### Calculated minimum direct gaps of crystals that contain arsenic

The values in the table were not taken from experiment but calculated with PBEsol0 in VASP 6.6.1: they gave the minimum direct gaps of 10 crystals that contain arsenic. The calculations started from structures that had been relaxed with r2SCAN. The mean atomic mass in the table was not a result of the calculations but followed directly from the formula.

| crystal | mean atomic mass (u) | minimum direct gap (eV) |
|---|---|---|
| Ga2BSbAs2 (P3m1) | 70.31 | 2.03 |
| GaB2Sb2As (Imm2) | 68.30 | 2.58 |
| Ga3In3As5P (Pmm2) | 79.93 | 1.51 |
| B2AsP (Cm) | 31.88 | 2.75 |
| AlIn2As2P (Cm) | 72.91 | 1.95 |
| AlGa2SbAs2 (P3m1) | 73.01 | 0.98 |
| Sc3Al3Ga2As8 (Cmm2) | 59.66 | 2.04 |
| B2SbAs (Cm) | 54.58 | 1.91 |
| Al2GaSb2As (Imm2) | 73.69 | 1.96 |
| AlIn2SbAs2 (Cm) | 88.04 | 1.30 |

Crystals with a larger minimum direct gap mostly had a lower mean atomic mass, though the tendency was not strict. This did not hold for Ga2BSbAs2 and B2SbAs. Although the minimum direct gap was larger for Ga2BSbAs2 (2.03 eV) than for B2SbAs (1.91 eV), the mean atomic mass of Ga2BSbAs2 (70.31 u) was higher than that of B2SbAs (54.58 u). Reading down the column, we found the largest minimum direct gap for B2AsP (2.75 eV) and the smallest minimum direct gap for AlGa2SbAs2 (0.98 eV).